For 7 crystals of space group P4/mmm, the effective electron mass and band gap were calculated with vdW-DF-cx, using SIESTA, and the results are collected in the table. The structures used here had been relaxed beforehand with a different method, PBE.

```
crystal,electron mass (mₑ),band gap (eV)
HfTiPb2O6,0.76,1.7
Ba2SrZr3O9,0.49,3.1
BaCaHf2O6,0.48,3.5
Cs2SnPbCl6,0.24,1.4
CsRbPb2Br6,0.22,1.8
CsRbSn2Br6,0.14,0.7
CsRbGe2Br6,0.13,0.7
```

Splitting the table into the 3 crystals that contain oxygen and the rest gives mean band gap values of 2.8 eV and 1.1 eV. As a rule, where the effective electron mass is larger, the band gap is larger too. HfTiPb2O6 and BaCaHf2O6 go against this tendency: HfTiPb2O6 has the larger effective electron mass (0.76 mₑ against 0.48 mₑ), yet its band gap is smaller, 1.7 eV against 3.5 eV.